Calculations with PBEsol in FLEUR give the Fermi velocity and density of states near the Fermi level of the 10 crystals that contain copper shown in the table. These calculations start from structures relaxed with r2SCAN.

| crystal | structure | mean Fermi velocity (×10⁵ m/s) | DOS within 0.2 eV of the Fermi level (states/eV per atom) |
|---|---|---|---|
| CuAgPdBi | F-43m | 7.98 | 0.266 |
| GaCuAu2 | Heusler | 11.74 | 0.289 |
| Cu2SbBr | R-3m | 6.88 | 0.343 |
| CuRh2Sn | Heusler | 5.06 | 0.403 |
| InCuSe2 | R-3m | 4.71 | 0.496 |
| CuAu2Bi | Heusler | 8.37 | 0.497 |
| Ni2CuSn | F-43m | 6.15 | 0.557 |
| La2CuAu | P4/mmm | 3.98 | 0.992 |
| CuPt | NiAs type | 2.63 | 1.272 |
| CuRu2Sn | Heusler | 2.88 | 1.596 |

The highest Fermi velocity in the table belongs to GaCuAu2, with 11.74 ×10⁵ m/s. The lowest belongs to CuPt, with 2.63 ×10⁵ m/s. As a rule, though not without exception, a crystal with a higher Fermi velocity has a lower density of states near the Fermi level. An exception: CuAu2Bi has a higher Fermi velocity than Cu2SbBr (8.37 ×10⁵ m/s and 6.88 ×10⁵ m/s), but the density of states near the Fermi level of CuAu2Bi, 0.497 states/eV per atom, is higher than that of Cu2SbBr, 0.343 states/eV per atom. Split the table into the 3 crystals that contain gold and the rest. The mean Fermi velocity is 8.03 ×10⁵ m/s for the first group and 5.18 ×10⁵ m/s for the second.